For 8 lithium interstitials, the maximum gap near the Fermi level and maximum shift of a host atom were calculated with r2SCAN using GPAW 26.7.0. The results are given in the table.

```
crystal	crystal structure	defect	max. gap near the Fermi level (eV)	max. shift of a host atom (Å)
GeC	zinc blende	Li interstitial, cell of 33 atoms	1.83	0.080
SnSe	rock salt	Li interstitial, cell of 33 atoms	0.25	0.329
NaH	rock salt	Li interstitial, cell of 33 atoms	4.30	0.387
SiC	P6_3mc	Li interstitial, cell of 33 atoms	2.50	0.073
SiGe	P6_3mc	Li interstitial, cell of 33 atoms	0.50	0.061
AlGa5As6	Pm	Li interstitial, cell of 25 atoms	1.17	0.075
Al2AsP	R3m	Li interstitial, cell of 29 atoms	1.71	0.061
AlAs	zinc blende	Li interstitial, cell of 55 atoms	1.78	0.060
```

With 4.30 eV, the maximum gap near the Fermi level of the Li interstitial in NaH is the largest in the set. With 0.25 eV, that of the Li interstitial in SnSe is the smallest. The data give no indication of a systematic dependence of the maximum shift of a host atom on the maximum gap near the Fermi level.